# Lattice parameter a, density and Fermi velocity of crystals of the CsCl type that contain molybdenum

This table gathers 7 crystals of the CsCl type that contain molybdenum and gives the lattice parameter a, density and Fermi velocity of each, as vdW-DF-cx predicts them in VASP.

```
crystal  a (Å)  density (g/cm³)  mean Fermi velocity (×10⁵ m/s)
MoSb      3.29           10.109                            4.89
InMo      3.28            9.955                            5.15
NbMo      3.21            9.516                            8.48
TaMo      3.20           14.012                            7.97
TiMo      3.13            7.792                            4.21
FeMo      2.97            9.600                            3.62
NiMo      2.96            9.872                            3.36
```

Crystals with a larger lattice parameter a mostly have a higher Fermi velocity as well. With a lattice parameter a of 3.29 Å, MoSb outranks NbMo at 3.21 Å. Its Fermi velocity, however, comes out lower: 4.89 ×10⁵ m/s for MoSb against 8.48 ×10⁵ m/s for NbMo. NbMo has the highest Fermi velocity in the table, 8.48 ×10⁵ m/s, while NiMo has the lowest, 3.36 ×10⁵ m/s.